## Crystals that contain gallium: minimum direct gaps

In SIESTA 5.4.2, with PBE+D3(BJ), the minimum direct gaps were calculated for 8 crystals that contain gallium, and the table reports the results. Relaxation of the crystal structures had been done beforehand with LDA. Mean atomic masses in the table follow directly from the formulas and are not results of the calculations.

```
crystal       structure  mean atomic mass (u)  minimum direct gap (eV)
AlGaIn2As2P2       Pmm2                 67.27                      1.1
GaIn2P3            Imm2                 65.38                      1.2
GaAlAs2           P-4m2                 61.64                      1.4
Ga2O3              C2/m                 37.49                      2.5
Al2GaN3          P6_3mc                 27.62                      3.5
AlGaO3              R3c                 28.94                      4.3
Ga2Cd3SnO8           Cm                 51.67                      0.6
Al3GaSbAs3           Cm                 62.15                      1.2
```

Where the minimum direct gap is larger, the mean atomic mass is usually lower. Compare GaIn2P3 and Ga2Cd3SnO8. Although the minimum direct gap of GaIn2P3 is larger (1.2 eV against 0.6 eV), its mean atomic mass (65.38 u) is higher than the 51.67 u of Ga2Cd3SnO8. The minimum direct gap ranges from 0.6 eV for Ga2Cd3SnO8 to 4.3 eV for AlGaO3. On average, the minimum direct gap is 1.2 eV for the 3 crystals that contain arsenic and 2.4 eV for the rest.